Change in volume per atom and distance to the site's neighbours of point defects in crystals that contain lead

The change in volume per atom and distance to the site's neighbours of 16 point defects in crystals that contain lead were calculated with r2SCAN+rVV10, using the unnamed code, and are given in the table.

```
crystal     crystal structure                                           defect  change in volume (%)  mean distance to neighbours (Å)
PbTiO3                   P4mm                       Se-doped, cell of 40 atoms                  3.63                            2.018
SnPb3Te3Se             P4/mmm                       Bi-doped, cell of 32 atoms                  0.01                            3.140
CdPbTe2                  R-3m                       Bi-doped, cell of 28 atoms                 -0.03                            3.170
SnPb5Te4S2                 Pm                       Bi-doped, cell of 24 atoms                 -0.45                            3.076
Li7Pb2                   Cmmm                       Sb-doped, cell of 36 atoms                 -0.52                            3.085
SnPb3O6                   R-3                                         8.33% In                 -0.89                            2.175
Ti3PbO7                P2_1/m                       In-doped, cell of 44 atoms                 -0.90                            2.156
PbSb2O6                 P-31m                       Sn-doped, cell of 54 atoms                 -1.14                            2.064
La5Pb3Cl             P6_3/mcm                       Si-doped, cell of 36 atoms                 -1.16                            3.583
TaPbS2               P6_3/mmc                                         12.5% Ga                 -1.23                            2.845
Pb3TeSeS                 P3m1                       Al-doped, cell of 24 atoms                 -1.50                            2.822
PbO                      Pbcm                       Sb-doped, cell of 32 atoms                 -1.75                            2.111
PbSe                rock salt                       Ru-doped, cell of 54 atoms                 -1.80                            2.623
PbI2                     P3m1                        S-doped, cell of 36 atoms                 -1.85                            2.778
MgPbTeSe                  R3m                       Al-doped, cell of 28 atoms                 -2.05                            2.938
Pb4SeS3                  Cmmm  25% Al, +1.5% biaxial strain in the (001) plane                 -9.09                            2.767
```

Distance to the site's neighbours is largest for Si-doped La5Pb3Cl (3.583 Å) and smallest for Se-doped PbTiO3 (2.018 Å). In this set, change in volume per atom does not follow distance to the site's neighbours in any clear way. Mean distance to the site's neighbours: 2.105 Å for the 5 crystals that contain oxygen, 2.984 Å for the others. Distance to the site's neighbours is almost the same for Al-doped Pb3TeSeS and Pb4SeS3 with 25% Al, 2.822 Å and 2.767 Å, while change in volume per atom differs clearly: -1.50 % against -9.09 %.